# Crystals of space group Cm: longitudinal speed of sound and shear modulus

SevenNet-0 calculations in SevenNet gave the longitudinal speed of sound and shear modulus listed here for 12 crystals of space group Cm.

| crystal | longitudinal speed of sound (km/s) | shear modulus (GPa) |
|---|---|---|
| Al5InSbAs4P | 5.0 | 27 |
| HfTiN2 | 6.6 | 111 |
| LaGdY10 | 2.9 | 5 |
| Hf2Ti3TaN6 | 6.5 | 102 |
| Mg2Al3InO8 | 7.8 | 64 |
| Hf3VO8 | 5.4 | 45 |
| Al8SbP7 | 6.9 | 33 |
| TiSiC2 | 8.8 | 61 |
| Y2HfGeO7 | 5.5 | 37 |
| La2TaSbO8 | 5.4 | 60 |
| GaIn5As5P | 3.7 | 20 |
| In2Cd3GeO8 | 4.8 | 27 |

The longitudinal speed of sound mostly rises with the shear modulus: a higher shear modulus tends to come with a higher longitudinal speed of sound. The trend fails for HfTiN2 against TiSiC2. With the higher shear modulus (111 GPa against 61 GPa), HfTiN2 has the lower longitudinal speed of sound (6.6 km/s against 8.8 km/s). Of all entries, TiSiC2 has the highest longitudinal speed of sound, at 8.8 km/s, while LaGdY10 has the lowest, at 2.9 km/s. The shear modulus hardly separates TiSiC2 (61 GPa) from La2TaSbO8 (60 GPa), but the longitudinal speed of sound does: 8.8 km/s against 5.4 km/s.